# Calculated density and mean nearest-neighbour distance of crystals of space group C2/m

We report the density and mean nearest-neighbour distance of 11 crystals of space group C2/m, calculated at the PET-OMat-S level with UPET. No calculation enters the mean atomic mass, which is fixed by the formula.

| crystal | mean atomic mass (u) | density (g/cm³) | mean nearest-neighbour distance (Å) |
|---|---|---|---|
| ZrTi5N6 | 34.55 | 5.7 | 2.1054 |
| ZrTi4N5 | 35.27 | 5.8 | 2.1029 |
| YGa5N6 | 43.46 | 6.7 | 2.0769 |
| Ta2MnSnO8 | 55.29 | 6.1 | 1.8940 |
| Fe7Ni | 56.20 | 8.1 | 2.4570 |
| Y3In4N7 | 58.86 | 7.1 | 2.3704 |
| ZrHfTiN3 | 59.93 | 8.9 | 2.2011 |
| Ni3Se4 | 70.28 | 7.0 | 2.4223 |
| LaTaPb2O6 | 83.03 | 8.7 | 2.1517 |
| TaMnGe4 | 87.73 | 9.5 | 2.6582 |
| ReMo4 | 114.00 | 12.1 | 2.7140 |

The highest density in the table belongs to ReMo4 (12.1 g/cm³), the lowest to ZrTi5N6 (5.7 g/cm³). Where the mean atomic mass is higher, the density is usually higher too. For Ni3Se4 and Fe7Ni, the trend is reversed: 70.28 u against 56.20 u in mean atomic mass, but 7.0 g/cm³ against 8.1 g/cm³ in density, so the density of Ni3Se4 is lower. The lower density of Ni3Se4 compared with Fe7Ni, despite heavier atoms, follows from the room its atoms occupy: the volume per atom is 16.77 Å³ against 11.49 Å³. Density is mean atomic mass divided by volume per atom. Crystals that contain nitrogen (5 in total) have a mean density of 6.8 g/cm³, against 8.6 g/cm³ for the others.